## Point defects in crystals that contain tungsten: change in volume per atom and distance to the site's neighbours

Table of change in volume per atom and distance to the site's neighbours for 9 point defects in crystals that contain tungsten. The calculations were done in VASP with PBEsol.

```
crystal,crystal structure,defect,change in volume (%),mean distance to neighbours (Å)
WMo2Si6,C222,"Ta-doped, cell of 36 atoms",0.578,2.6275
ReW3O12,P4/mmm,"N-doped, cell of 32 atoms",0.419,1.8741
Cs2WCl6,Fm-3m,"S-doped, cell of 36 atoms",0.352,2.1564
Nb3W3C5,Cm,11.1% Sc,0.123,2.2016
WSiC2,R3m,14.3% Fe,-1.543,1.9690
WMo7N8,P-6m2,12.5% B,1.538,2.2139
WMo2,CdI2 type,16.7% Cr,-1.572,2.6827
WMo3,Cmmm,3.7% Ta,0.193,2.7362
RuWO5,Amm2,10% N,-0.073,1.8475
```

The distance to the site's neighbours of WMo3 with 3.7% Ta is largest in the table at 2.7362 Å, while that of RuWO5 with 10% N is smallest at 1.8475 Å. There is no obvious pattern linking distance to the site's neighbours to change in volume per atom among these crystals. WSiC2 with 14.3% Fe and WMo2 with 16.7% Cr have nearly the same change in volume per atom (-1.543 % and -1.572 %) but clearly different distances to the site's neighbours: 1.9690 Å and 2.6827 Å. The 4 crystals that contain molybdenum have a mean distance to the site's neighbours of 2.5651 Å. For the others the mean is 2.0097 Å.